The values in the table below are the formation energy and mean nearest-neighbour distance of 9 crystals that contain antimony, calculated with LDA using VASP. Unlike the other columns, the mean atomic mass was not calculated but simply taken from the formula.

\begin{tabular}{lrrrr}
\hline
crystal & structure & formation energy (eV/atom) & mean nearest-neighbour distance (Å) & mean atomic mass (u) \\
\hline
YNiSb & half-Heusler & -0.990 & 2.6932 & 89.8 \\
Cs8Mg4SbAs3I4 & P1 & -0.941 & 3.0501 & 100.7 \\
ScGe2SbTe5 & P3m1 & -0.406 & 2.8870 & 105.6 \\
Al3Ga5Sb4As4 & Cm & -0.208 & 2.4951 & 76.0 \\
Sb2TeSeS & R3m & -0.195 & 2.8101 & 96.4 \\
Ga2InSb3 & Imm2 & -0.101 & 2.6486 & 103.3 \\
ZnSnSb2 & I-42d & -0.016 & 2.6497 & 106.9 \\
GaAuSb & P4/nmm & 0.070 & 2.6325 & 129.5 \\
AlBSbAs & R3m & 0.257 & 2.2201 & 58.6 \\
\hline
\end{tabular}

The formation energy and the mean nearest-neighbour distance broadly run against each other here, so that a higher formation energy usually comes with a smaller mean nearest-neighbour distance. Not every pair fits, though. ZnSnSb2 has a formation energy of −0.016 eV/atom and Al3Ga5Sb4As4 one of −0.208 eV/atom, so ZnSnSb2 is the one with the higher formation energy, and still its mean nearest-neighbour distance of 2.6497 Å is larger than the 2.4951 Å of Al3Ga5Sb4As4. A further case is ScGe2SbTe5 set against YNiSb. Even though the formation energy of ScGe2SbTe5 (−0.406 eV/atom) is higher than that of YNiSb (−0.990 eV/atom), its mean nearest-neighbour distance is larger, at 2.8870 Å compared with 2.6932 Å for YNiSb. Of all the crystals in the table, Cs8Mg4SbAs3I4 has the largest mean nearest-neighbour distance, at 3.0501 Å, while AlBSbAs has the smallest, at 2.2201 Å. It is worth remembering that some of these crystals exist only on paper, and calculations of this kind don't show whether all of them can be made.